### Formation energy and Young's modulus across crystals of space group Cm that contain carbon

Using UPET with PET-OMat-S, the formation energy and Young's modulus were calculated for 15 crystals of space group Cm that contain carbon, and the results are collected below.

```json
[
  {"crystal": "GePb6C5", "formation energy (eV/atom)": 1.3040, "Young's modulus (GPa)": 105.45},
  {"crystal": "SiSnC", "formation energy (eV/atom)": 0.5239, "Young's modulus (GPa)": 140.37},
  {"crystal": "SiGe6C3", "formation energy (eV/atom)": 0.4231, "Young's modulus (GPa)": 185.31},
  {"crystal": "SiGe3C", "formation energy (eV/atom)": 0.3089, "Young's modulus (GPa)": 149.27},
  {"crystal": "Si9SnC2", "formation energy (eV/atom)": 0.2288, "Young's modulus (GPa)": 148.15},
  {"crystal": "Si7Ge3C2", "formation energy (eV/atom)": 0.2246, "Young's modulus (GPa)": 159.10},
  {"crystal": "Ta3Si3C5", "formation energy (eV/atom)": 0.1472, "Young's modulus (GPa)": 303.55},
  {"crystal": "WMo6C7", "formation energy (eV/atom)": -0.2071, "Young's modulus (GPa)": 571.44},
  {"crystal": "Ta2VW3C6", "formation energy (eV/atom)": -0.2109, "Young's modulus (GPa)": 489.38},
  {"crystal": "Nb4C4N", "formation energy (eV/atom)": -0.2404, "Young's modulus (GPa)": 361.54},
  {"crystal": "Ti3W3C5", "formation energy (eV/atom)": -0.5201, "Young's modulus (GPa)": 356.41},
  {"crystal": "TiTa3Nb2C3", "formation energy (eV/atom)": -0.6016, "Young's modulus (GPa)": 253.18},
  {"crystal": "TiNb5C5", "formation energy (eV/atom)": -0.6520, "Young's modulus (GPa)": 355.52},
  {"crystal": "TaNb5CN2", "formation energy (eV/atom)": -0.7564, "Young's modulus (GPa)": 262.20},
  {"crystal": "TiTa5C2N4", "formation energy (eV/atom)": -0.9416, "Young's modulus (GPa)": 411.74}
]
```

A higher Young's modulus is, for the most part, accompanied by a lower formation energy. WMo6C7 and TaNb5CN2 run against this tendency. The Young's modulus of WMo6C7 is higher (571.44 GPa against 262.20 GPa), yet its formation energy is higher (-0.2071 eV/atom against -0.7564 eV/atom). A further exception concerns Ta2VW3C6 and TiNb5C5. Ta2VW3C6 has the higher Young's modulus (489.38 GPa against 355.52 GPa), yet its formation energy (-0.2109 eV/atom) is higher than that of TiNb5C5 (-0.6520 eV/atom).